### Computed mean nearest-neighbour distance and surface energy of films that contain molybdenum

Covered here: 6 films that contain molybdenum, each with its mean nearest-neighbour distance and surface energy as calculated by MACE-MPA-0 in MACE 0.3.16.

```
crystal,crystal structure,film,mean nearest-neighbour distance (Å),surface energy (J/m²)
Ti3MoN2(010),Imm2,4.1 Å,1.99,1.9
HfMoCN(11-20),P3m1,4.4 Å,2.04,2.2
Cr2MoSi6(001),C222,19.3 Å,2.47,1.7
Ti2MoSi6(001),C222,6.5 Å,2.58,1.7
MoSiGe(110),I4mm,7.0 Å,2.60,1.6
MoGe2(100),Pnma,9.5 Å,2.62,1.5
```

Values of mean nearest-neighbour distance range from 1.99 Å for Ti3MoN2(010) up to 2.62 Å for MoGe2(100). Across the table, surface energy mostly falls as mean nearest-neighbour distance increases, so a larger mean nearest-neighbour distance tends to mean a lower surface energy. HfMoCN(11-20) and Ti3MoN2(010) run against this tendency: HfMoCN(11-20) has the larger mean nearest-neighbour distance of the two (2.04 Å against 1.99 Å), yet its surface energy is higher (2.2 J/m² against 1.9 J/m²).